Listed below are 14 crystals that contain tin, each with its minimum direct gap, volume per atom, effective hole mass and formation energy, all calculated with PBE as implemented in the unnamed plane-wave code.

```
crystal              minimum direct gap (eV)  volume per atom (Å³)  hole mass (mₑ)  formation energy (eV/atom)
Hf2SiSnO8 (I-4m2)                       3.37                 12.27             3.7                      −2.686
Sr4HgSnS6 (P-3m1)                       1.32                 26.37             2.0                      −1.479
ZnSi2SnO7 (C2)                          3.09                 11.70             2.0                      −2.173
SiSn3O8 (Pmmm)                          0.84                 11.46             1.9                      −1.711
ZrGe3Sn2O9 (P-3m1)                      2.29                 14.24             1.8                      −1.414
Hf3SnO8 (I-42m)                         3.71                 11.54             1.6                      −2.932
KSn2BiO6 (C2/m)                         1.97                 18.61             1.4                      −1.409
TiSnPb2O6 (Pmm2)                        1.89                 13.84             0.6                      −1.820
Si4SnC5 (P3m1)                          2.22                 11.60             0.6                       0.049
GeSnO3 (R32)                            0.68                 12.93             0.5                      −1.138
SiSnC2 (P6_3mc)                         2.08                 13.35             0.5                       0.409
Si2SnC3 (Cm)                            1.34                 12.35             0.4                       0.207
SiGe2Sn3C6 (Cm)                         1.53                 14.01             0.3                       0.558
Ge4Sn2TeSeS4 (Amm2)                     0.68                 24.12             0.2                      −0.226
```

The table shows a broad inverse tendency: where the formation energy is higher, the effective hole mass is usually smaller. Sr4HgSnS6 departs from this trend. Its formation energy is higher than that of Hf3SnO8 (−1.479 eV/atom against −2.932 eV/atom), yet its effective hole mass is larger (2.0 mₑ against 1.6 mₑ). Whether all of these crystals can actually be made is not something calculations of this kind reveal, and several exist only on paper.